For each of 13 point defects in crystals that contain selenium, the table gives the distance to the site's neighbours and change in volume per atom, computed with SevenNet-0+D3(BJ) using the SevenNet code.

\begin{tabular}{lrrrr}
\hline
crystal & crystal structure & defect & mean distance to neighbours (Å) & change in volume (\%) \\
\hline
Bi3Sb3Te5Se4 & Cm & I-doped, cell of 30 atoms & 3.29 & 1.997 \\
Sb4SeS5 & Cm & Pb-doped, cell of 30 atoms & 2.95 & 0.848 \\
BiSbSe3 & R3m & 25\% Cd, −0.5\% biaxial strain in the (0001) plane & 2.87 & -1.778 \\
Se & P3\_221 & 5.56\% Bi & 2.82 & -0.972 \\
BiSeI & Pnma & 25\% As & 2.80 & -0.303 \\
Mg2Hg2Te3Se & Pmm2 & 8.33\% Sb & 2.74 & -0.085 \\
Hf2SnSe6 & P-3m1 & As-doped, cell of 36 atoms & 2.69 & -0.938 \\
Ga2SeS & P3m1 & Br-doped, cell of 32 atoms & 2.59 & -0.008 \\
MoTeSe & P6\_3mc & As-doped, cell of 24 atoms & 2.55 & 0.199 \\
SnSeS & Cm & Ga-doped, cell of 24 atoms & 2.54 & -1.375 \\
W2TeSe3 & P3m1 & As-doped, cell of 24 atoms & 2.52 & -0.611 \\
WMo3SeS7 & P3m1 & P-doped, cell of 48 atoms & 2.44 & 0.039 \\
NaScSe2O6 & Pnma & Hf-doped, cell of 40 atoms & 2.08 & -0.365 \\
\hline
\end{tabular}

No crystal in the table has a distance to the site's neighbours above that of I-doped Bi3Sb3Te5Se4, which comes to 3.29 Å, and none falls below that of Hf-doped NaScSe2O6, at 2.08 Å. As far as this table goes, the change in volume per atom and the distance to the site's neighbours seem to be unrelated. The 3 crystals that contain antimony have a mean distance to the site's neighbours of 3.04 Å, against 2.58 Å for the rest.